### Computed values for crystals of four elements: maximum atomic spin moment, band gap on the k-point mesh, formation energy and volume per atom

The table below gives the maximum atomic spin moment, band gap on the k-point mesh, formation energy and volume per atom of 13 crystals of four elements, calculated with PBE+U in VASP 6.6.1. Gaps under 0.1 eV are given as zero. Whether every crystal listed here can actually be made is not established by these calculations. Some are known only on paper.

| crystal | max. spin moment of an atom (μB) | gap on the k-point mesh (eV) | formation energy (eV/atom) | volume per atom (Å³) |
|---|---|---|---|---|
| GaTlNi2O5 (Cmcm) | 1.80 | 0.5 | -1.397 | 12.58 |
| Na2V3SeO8 (R-3m) | 1.79 | 0.6 | -2.088 | 12.18 |
| Cs2KCoF5 (P4/mbm) | 2.73 | 3.2 | -2.653 | 23.13 |
| BaSrV3O9 (Cc) | 1.03 | 1.8 | -2.823 | 14.35 |
| Ca2Mg2Fe9O17 (P1) | 4.28 | 0.9 | -2.079 | 11.60 |
| Rb3NaCo2F8 (P-3m1) | 2.74 | 3.4 | -2.700 | 18.73 |
| EuCo4Rh4Ir4 (I4/mmm) | 6.62 | 0.0 | 0.130 | 15.33 |
| Gd3Zr2AlSn3 (P6_3/mcm) | 7.00 | 0.0 | -0.537 | 25.12 |
| Sr5Ni2BiO10 (I4/mmm) | 1.37 | 0.0 | -2.270 | 14.44 |
| AlTlNiF6 (P-31c) | 1.86 | 3.9 | -2.814 | 13.04 |
| SrGd2ZnSe5 (I4/mcm) | 6.88 | 0.6 | -1.809 | 25.50 |
| LiV3Fe2O8 (R3m) | 4.28 | 1.3 | -2.227 | 10.98 |
| Rb2VW5O18 (Cmmm) | 0.96 | 0.6 | -2.289 | 14.43 |

Of the crystals listed, EuCo4Rh4Ir4 has the highest formation energy (0.130 eV/atom) and BaSrV3O9 the lowest formation energy (-2.823 eV/atom). On the whole, a higher formation energy goes with a smaller band gap on the k-point mesh.

The tendency does not hold for SrGd2ZnSe5 and Sr5Ni2BiO10. Here the crystal with the higher formation energy, SrGd2ZnSe5 (-1.809 eV/atom against -2.270 eV/atom), has the larger band gap on the k-point mesh (0.6 eV against 0.0 eV). Taking the 3 crystals that contain fluorine separately gives a mean formation energy of -2.722 eV/atom, while the remaining crystals average -1.739 eV/atom. Compare BaSrV3O9 and AlTlNiF6: the formation energy differs little (-2.823 eV/atom against -2.814 eV/atom), while the band gap on the k-point mesh differs markedly (1.8 eV against 3.9 eV).